Crystals of space group P3m1 compared by formation energies

Below are formation energies of 16 crystals of space group P3m1. None of the values is measured. They were computed in VASP 6.6.1 with r2SCAN+rVV10. The mean atomic mass column needs no calculation. The formula alone fixes it.

```
crystal,mean atomic mass (u),formation energy (eV/atom)
Pt2Re2Te7Se,144.6,0.0141
Re2W2Te7Se,142.7,0.0188
GePb6C5,114.7,1.2617
HfWSe4,113.0,-0.8655
HfTaNb2C2,94.9,-0.6459
NbWSe3S,91.0,-0.8588
Mo4Te3Se3S2,89.0,-0.6098
SnPBr,76.5,-0.2916
MoSnSe2S2,72.8,-0.4397
AlBSb2,70.3,0.2597
Ga2InSbN2,67.3,-0.1031
HfTiNb2C2N2,58.0,-1.2553
Ga2BSbN2,50.0,-0.0958
InB3As2N2,40.6,0.6484
GaBPN,31.4,-0.3580
Al2GaB3N6,20.0,-0.5080
```

GePb6C5 has the highest formation energy in the table: 1.2617 eV/atom. HfTiNb2C2N2 has the lowest: -1.2553 eV/atom. In this set, the mean atomic mass does not follow the formation energy in any clear way. Split the table by whether the crystals contain hafnium. The 3 that do average -0.9222 eV/atom in formation energy. The rest average -0.0817 eV/atom.